For 9 crystals that contain lithium, we calculated the band gap, net spin moment per atom, mean nearest-neighbour distance and formation energy with PBEsol as implemented in VASP.

```
crystal     structure  band gap (eV)  net moment per atom (μB)  mean nearest-neighbour distance (Å)  formation energy (eV/atom)
Li3Co2AgO6       C2/m          0.000                      0.03                                1.911                     -1.3226
Li2VO2           C2/m          0.441                      0.00                                1.911                     -1.7972
LiFeSbO4         Pnma          0.000                      0.60                                1.961                     -1.3566
LiNiO2           R-3m          0.000                      0.25                                1.985                     -1.3574
Li2Ta3MnO8        R3m          0.000                      0.31                                1.996                     -2.3648
Li3PdRu3O8       R-3m          0.000                      0.20                                2.055                     -1.1535
LiCrSeS            Cm          0.776                      0.00                                2.458                     -0.9157
KLiMoCl6        F-43m          0.000                      0.22                                2.587                     -1.2854
NaLiFe2Sb2       P4mm          0.000                      0.77                                2.704                     -0.1275
```

On the whole, the formation energy and the mean nearest-neighbour distance rise together, with a higher formation energy mostly matching a larger mean nearest-neighbour distance. The tendency does not hold for Li3Co2AgO6 and Li2Ta3MnO8. Although Li3Co2AgO6 has a higher formation energy, -1.3226 eV/atom compared with -2.3648 eV/atom, its mean nearest-neighbour distance of 1.911 Å is smaller than the 1.996 Å of Li2Ta3MnO8.